This table covers 7 crystals that contain mercury. Their minimum direct gaps were calculated in VASP 6.6.1 at the G0W0@PBEsol level. All crystal structures used here come from an earlier relaxation with r2SCAN. The mean atomic mass is not a calculated result but follows from the formula.

| crystal | structure | mean atomic mass (u) | minimum direct gap (eV) |
|---|---|---|---|
| HgPt3O6 | Cmmm | 88.2 | 0.867 |
| HgTe | P3_121 | 164.1 | 1.245 |
| MgHgS2 | R3m | 72.3 | 1.456 |
| HgSe | P3_121 | 139.8 | 1.660 |
| MgHgTe2 | R3m | 120.0 | 0.750 |
| HgTe | P3_221 | 164.1 | 1.252 |
| Cd3HgSe2S2 | P3m1 | 95.0 | 0.755 |

The largest minimum direct gap in the table belongs to HgSe (1.660 eV), the smallest to MgHgTe2 (0.750 eV). Within this set, minimum direct gap and mean atomic mass appear unrelated.